### Results for films that contain titanium: work function and density of states near the Fermi level

For 7 films that contain titanium, I calculated the work function and density of states near the Fermi level with BLYP, using VASP 6.6.1. The values are collected below. These values refer to structures relaxed beforehand with r2SCAN.

| crystal | crystal structure | film | work function (eV) | DOS within 0.2 eV of the Fermi level (states/eV per atom) |
|---|---|---|---|---|
| TiRu(110) | CsCl type | 8.6 Å | 4.2 | 0.77 |
| TiCrC2(11-20) | R-3m | 8.8 Å | 4.2 | 0.49 |
| Ti3N2(0001) | R-3c | 9.5 Å | 4.2 | 0.84 |
| Ti2Pd(101) | I4/mmm | 14.7 Å | 3.0 | 0.97 |
| TiAl2(010) | Pmmn | 9.4 Å | 3.6 | 0.85 |
| TiTaSi4(010) | Amm2 | 7.1 Å | 4.3 | 0.49 |
| Ti3Sn(10-11) | P6_3/mmc | 10.3 Å | 3.2 | 1.41 |

The work function and the density of states near the Fermi level broadly move in opposite directions. Crystals with a larger work function mostly have a lower density of states near the Fermi level. An exception is Ti3Sn(10-11): its work function (3.2 eV) is larger than that of Ti2Pd(101) (3.0 eV), yet its density of states near the Fermi level (1.41 states/eV per atom) is higher than that of Ti2Pd(101) (0.97 states/eV per atom).